For 11 crystals of space group P-6m2, the table gives the volume per atom and formation energy. These values come from calculations with r2SCAN, carried out in VASP. Unlike the other columns, the mean atomic mass needs no calculation beyond the chemical formula.

\begin{tabular}{lrrr}
\hline
crystal & volume per atom (Å³) & formation energy (eV/atom) & mean atomic mass (u) \\
\hline
V5MoN6 & 8.8 & -1.2352 & 36.23 \\
W5MoN6 & 10.2 & -0.2183 & 91.60 \\
Ta2MoN3 & 10.6 & -1.0102 & 83.31 \\
AlCo6P4 & 11.0 & -0.4710 & 45.86 \\
Zr3RuN4 & 11.6 & -1.1320 & 53.85 \\
AlW6SiC4 & 12.2 & 0.1730 & 100.51 \\
Zr4AlInN2 & 16.9 & -1.2406 & 66.84 \\
RbAl6Au4 & 18.6 & -0.3743 & 94.11 \\
KIn6Cu4 & 20.8 & -0.0516 & 89.29 \\
PdPtTe2 & 21.8 & -0.2842 & 139.18 \\
BaAlSn & 32.5 & -0.5650 & 94.34 \\
\hline
\end{tabular}

Of all the crystals listed, BaAlSn has the largest volume per atom (32.5 Å³) and V5MoN6 the smallest (8.8 Å³). There is a tendency here: where the mean atomic mass is higher, the volume per atom is mostly larger as well.

The tendency does not always hold. For W5MoN6 the mean atomic mass is 91.60 u, for Zr3RuN4 it is 53.85 u. The volume per atom of W5MoN6 is 10.2 Å³, which is smaller than the 11.6 Å³ of Zr3RuN4. If we separate out the 3 crystals that contain molybdenum, their mean volume per atom is 9.9 Å³, against 18.2 Å³ for the rest. By mean atomic mass alone, RbAl6Au4 (94.11 u) and BaAlSn (94.34 u) are hard to tell apart. Their volumes per atom, 18.6 Å³ and 32.5 Å³, are clearly different.